Results for crystals of space group I4/mmm: degree of spin polarisation near the Fermi level and mean nearest-neighbour distance

For 6 crystals of space group I4/mmm, the table gives the degree of spin polarisation near the Fermi level and mean nearest-neighbour distance calculated with r2SCAN in the unnamed code.

```
crystal   degree of spin polarisation (%)  mean nearest-neighbour distance (Å)
VCd3                                   24                               2.9756
HoOs2Sn2                               43                               2.7624
Ca2VO4                                 93                               2.0043
VPb2O4                                100                               2.1217
ThMn2                                  63                               2.7594
VAl2                                   24                               2.6311
```

With 2.9756 Å, VCd3 has the largest mean nearest-neighbour distance listed, while Ca2VO4 has the smallest at 2.0043 Å. As a rule, a higher degree of spin polarisation near the Fermi level goes with a smaller mean nearest-neighbour distance in this table, though not in every case. HoOs2Sn2 and VAl2 go against this tendency. The degree of spin polarisation near the Fermi level of HoOs2Sn2 is higher (43 % against 24 %), but its mean nearest-neighbour distance is larger (2.7624 Å against 2.6311 Å).